**Calculated values of mean nearest-neighbour distance, minimum direct gap, effective electron mass and density across crystals that contain phosphorus**

Using ABINIT at the PBEsol level, we calculated the mean nearest-neighbour distance, minimum direct gap, effective electron mass and density of 14 crystals that contain phosphorus. The results are tabulated below.

```
crystal             mean nearest-neighbour distance (Å)  minimum direct gap (eV)  electron mass (mₑ)  density (g/cm³)
B5SbAs2P2 (Imm2)                                 2.0409                      0.3               0.336            4.761
Ga5SbAs2P2 (Imm2)                                2.4350                      0.4               0.046            4.989
GaInP2 (R3m)                                     2.4041                      0.6               0.078            4.498
B3Sb2P (P3m1)                                    2.0995                      1.0               0.357            5.412
Ga2AsP (P-4m2)                                   2.3888                      1.0               0.070            4.769
Al4AsP3 (P-43m)                                  2.3833                      1.2               0.292            2.724
Al2BP3 (P3m1)                                    2.1672                      1.2               0.337            2.503
Al2Ga3InP6 (P-4m2)                               2.3808                      1.3               0.343            3.698
B3PN2 (I-4m2)                                    1.6698                      1.5               0.413            3.328
ScAlP2 (P3m1)                                    2.4106                      1.7               0.738            2.428
Li3P (P6_3/mmc)                                  2.4585                      2.1               0.287            1.498
KPTeH2O3 (Cm)                                    1.5639                      3.0               0.598            3.151
AlPO4 (I-4)                                      1.5658                      5.7               0.572            2.146
YPO4 (I4_1/amd)                                  1.6704                      6.1               1.476            4.300
```

There is a broad tendency for a higher density to go with a smaller minimum direct gap. Compare YPO4 with Al2BP3: the former has the higher density, at 4.300 g/cm³ against 2.503 g/cm³, but its minimum direct gap of 6.1 eV is larger than the 1.2 eV of Al2BP3. A second departure from the trend is found for B3Sb2P and B5SbAs2P2. Although the density of B3Sb2P is higher (5.412 g/cm³ compared with 4.761 g/cm³), its minimum direct gap is larger, at 1.0 eV against 0.3 eV for B5SbAs2P2. In terms of density, the extremes are B3Sb2P (5.412 g/cm³) and Li3P (1.498 g/cm³). The 3 crystals that contain antimony have a mean density of 5.054 g/cm³, compared with 3.186 g/cm³ for the rest.